**Selected films with (100) faces that contain oxygen: calculated ionisation energy and minimum direct gap**

Values of ionisation energy and minimum direct gap are given for 7 films with (100) faces that contain oxygen. They were obtained from r2SCAN calculations run in VASP. Before the calculations reported here, each structure was relaxed using PBE.

```
crystal         crystal structure                     film  ionisation energy (eV)  minimum direct gap (eV)
Sr2PdO3(100)                 Immm                    3.6 Å                   1.666                     0.91
Si3SO5(100)                     –   13 Å, S at the surface                   4.534                     1.85
Sr2MgWO6(100)                I4/m                   11.3 Å                   5.558                     2.33
ScAlO3(100)                  C2/m                   12.5 Å                   6.768                     4.95
SiO2(100)                  C222_1                   13.1 Å                   6.802                     2.08
AlGa2InO6(100)                  –  12 Å, In at the surface                   6.908                     2.82
LaVO4(100)               I4_1/amd                   11.3 Å                   7.306                     3.44
```

The table shows a broad positive relation between minimum direct gap and ionisation energy: a larger minimum direct gap usually accompanies a higher ionisation energy. An exception is ScAlO3(100): its minimum direct gap is larger than that of AlGa2InO6(100) (4.95 eV against 2.82 eV), yet its ionisation energy is lower (6.768 eV against 6.908 eV).